### Data on crystals that contain magnesium: maximum zone-centre phonon frequency without LO shift, minimum optical phonon frequency, lattice thermal conductivity at 300 K and volume per atom

The table below lists the maximum zone-centre phonon frequency without LO shift, minimum optical phonon frequency, lattice thermal conductivity at 300 K and volume per atom of 13 crystals that contain magnesium, calculated with PET-OMat-S in UPET 0.3.1.

```
crystal      structure  max. phonon at Γ, no LO shift (cm⁻¹)  min. optical phonon at Γ (cm⁻¹)  lattice thermal conductivity at 300 K (W/(m K))  volume per atom (Å³)
MgHg2S3           Imm2                                 328.4                               29                                              1.4                  25.6
MgCdHgSe3         P3m1                                 272.0                               25                                              2.1                  29.2
CsMg4P3         P4/mmm                                 351.0                               35                                              3.0                  25.6
MgCd5Te4Se2       P3m1                                 258.9                               19                                              3.2                  33.8
Mg2ZnCdO4         R-3m                                 595.9                               85                                              5.6                  10.8
MgZnTe2           P3m1                                 251.4                               37                                              7.6                  32.1
MgZn2SeS2        I-4m2                                 349.9                               71                                             11.2                  22.3
MgGaInO4          Imma                                 609.0                               92                                             12.1                  12.1
MgZn3S4           P3m1                                 379.7                               54                                             14.9                  20.9
MgZnCd2O4         Amm2                                 493.0                               60                                             16.6                  14.5
MgF2            rutile                                 490.6                              -37                                             17.8                  11.4
Mg2GeO4         spinel                                 716.9                              197                                             29.4                  10.4
MgZnO2            P3m1                                 516.4                              132                                             40.5                  12.3
```

Across the table, volume per atom and lattice thermal conductivity at 300 K tend to move in opposite directions: where the volume per atom is larger, the lattice thermal conductivity at 300 K is mostly lower. One case against the tendency: MgZn3S4, with a larger volume per atom than Mg2ZnCdO4 (20.9 Å³ against 10.8 Å³), has a lattice thermal conductivity at 300 K of 14.9 W/(m K), which is higher than the 5.6 W/(m K) of Mg2ZnCdO4. For MgGaInO4 and MgZnO2, the volume per atom is nearly identical (12.1 Å³, 12.3 Å³), while the lattice thermal conductivity at 300 K is 12.1 W/(m K) and 40.5 W/(m K) respectively. By convention, the table gives imaginary frequencies with a minus sign. Any negative entry signals that the structure is not stable in its present form.